The table below lists the longitudinal speed of sound, volume per atom and Debye temperature of 10 crystals of space group Cmm2, which I calculated with PBEsol in VASP.

```
crystal      longitudinal speed of sound (km/s)  volume per atom (Å³)  elastic Debye temperature (K)
TaAg3Te2Se2                                 2.5                 29.80                          146.2
ZnCd3Te2Se2                                 3.5                 29.52                          183.3
Mg3CdSe2S2                                  4.7                 24.78                          251.9
Ba2TeS5                                     4.1                 24.68                          277.8
MgZn3Se2S2                                  4.9                 21.61                          297.2
Si5Sn2C                                     6.0                 20.19                          402.1
TaWMo2Si8                                   7.4                 13.58                          629.0
SiGePb2O8                                   5.9                 11.16                          464.6
HfSiSn2O8                                   7.2                 11.08                          586.7
SiGeSn2O8                                   7.7                 10.33                          658.1
```

- There was a general tendency for a larger volume per atom to go with a lower Debye temperature.
- This did not hold for TaWMo2Si8 compared with SiGePb2O8. With a larger volume per atom of 13.58 Å³ against 11.16 Å³, TaWMo2Si8 still had a higher Debye temperature, 629.0 K against 464.6 K.
- For the 5 crystals that contain silicon, the volume per atom averaged 13.27 Å³, compared with 26.08 Å³ for the remaining ones.